## Point defects in crystals that contain iron and their density of states near the Fermi level and maximum atomic spin moment

The table below lists the density of states near the Fermi level and maximum atomic spin moment of 13 point defects in crystals that contain iron. All values were calculated with r2SCAN in VASP.

```
crystal	crystal structure	defect	DOS within 0.4 eV of the Fermi level (states/eV per atom)	max. spin moment of an atom (μB)
Fe2TeO6	P4_2/mnm	4.17% N	0.10	4.169
MnFe2Ni9	Cmmm	5.56% Ag	0.56	3.723
Fe7Pt	Im-3m	Fe vacancy (next to 6 Fe and 2 Pt), cell of 31 atoms	0.55	2.966
BaFe2As2	I4/mmm	Fe-on-As antisite, cell of 25 atoms	0.68	2.935
Fe	fcc	Cd-doped, cell of 27 atoms	0.86	2.908
AlFe3	Fm-3m	25% Pb	0.73	2.716
Fe3Ge	Fm-3m	Sb-doped, cell of 32 atoms	0.78	2.708
TiFe2Sn	Heusler	Sn vacancy, cell of 31 atoms	0.58	2.664
Fe2B	I4/mcm	C-doped, cell of 24 atoms	0.46	2.479
FeW3	Fm-3m	Ni-doped, cell of 32 atoms	0.65	2.454
ThAl8Fe4	I4/mmm	Al vacancy (14-fold site), cell of 25 atoms	0.56	2.206
FeGe2	I4/mcm	Ni-doped, cell of 24 atoms	0.42	2.033
FeCo3B4	Pm	Ga-doped, cell of 32 atoms	0.39	1.671
```

The density of states near the Fermi level and the maximum atomic spin moment appear to vary independently of each other within this set. The density of states near the Fermi level ranges from 0.10 states/eV per atom for Fe2TeO6 with 4.17% N to 0.86 states/eV per atom for Cd-doped Fe.